The table lists 20 single layers with their minimum direct gap and effective electron mass. Every value comes from my PBE+D3(BJ) calculations in GPAW.

```
crystal     minimum direct gap (eV)  electron mass (mₑ)
ZrHf3Se8                      0.463               0.307
Hf4TiS10                      0.650               0.568
ZrGeTe4                       0.705               0.442
CaBiS2F                       0.733               0.108
HfSn2Se6                      0.860               0.424
Zr2PtSnS8                     1.026               0.421
Ti2CO2                        1.102               0.481
ScBiSb2Te6                    1.173               0.256
Zn2PI                         1.182               0.213
BiAsTeSe2                     1.238               0.096
GaTlTeSe                      1.351               0.139
Hf3TeS5                       1.384               0.398
ZrSn2S6                       1.401               0.653
NiO2                          1.512               1.049
In3TeSeS                      1.551               0.198
Mo2SeS3                       1.689               0.546
Si2AsP                        1.716               0.260
GaTeCl                        2.463               0.311
TeO2                          2.594               0.521
ZnCdBr4                       3.359               0.348
```

As far as I can tell, knowing the minimum direct gap of a crystal in this set tells you little about its effective electron mass. I averaged the effective electron mass separately: 0.684 mₑ for the 3 crystals that contain oxygen, and 0.335 mₑ for the rest.